# Table of band gap, elastic constant C44, volume per atom and density: crystals that contain gallium

This table holds band gap, elastic constant C44, volume per atom and density of 7 crystals that contain gallium, all worked out by calculation in GPAW 26.7.0 with PBEsol+D3(BJ).

```
crystal             band gap (eV)  C44 (GPa)  volume per atom (Å³)  density (g/cm³)
GaBi (zinc blende)          0.000         29                30.524             7.58
GaSb (zinc blende)          0.311         41                27.599             5.76
GaAs (wurtzite)             0.599         33                22.368             5.37
GaInSe2 (P4/mmm)            0.000         17                21.547             6.60
GaBP2 (R3m)                 0.149         70                15.551             3.80
GaN (zinc blende)           1.658        145                11.680             5.95
GaAl3N4 (P-43m)             3.341        169                10.699             4.01
```

The elastic constant C44 and the band gap broadly rise together in this table. GaBP2 and GaAs are an exception. The elastic constant C44 of GaBP2, 70 GPa, exceeds that of GaAs, 33 GPa, yet the band gap of GaBP2 is smaller: 0.149 eV against 0.599 eV.